Calculated band gap and effective electron mass are given for 6 crystals that contain selenium, using LAK as implemented in VASP 6.6.1. Crystal structures were relaxed beforehand with r2SCAN.

| crystal | structure | band gap (eV) | electron mass (mₑ) |
|---|---|---|---|
| AlAgSeS | R3m | 0.39 | 0.18 |
| ZnCd7Se8 | P3m1 | 1.45 | 0.13 |
| Au3AsSe3 | R3c | 1.54 | 0.29 |
| Hg2PbTe2Se | Cm | 0.78 | 0.19 |
| In4TeSe2S | Fmm2 | 0.40 | 0.40 |
| Cd12TeSe2S9 | P31m | 1.21 | 0.16 |

The largest band gap in the table belongs to Au3AsSe3 (1.54 eV), the smallest to AlAgSeS (0.39 eV). The tabulated values show no consistent link between band gap and effective electron mass. On average, band gap is 0.67 eV for the 3 crystals that contain sulfur and 1.26 eV for the rest.

No conclusion on whether these crystals can be made follows from the calculations, and some have never been made.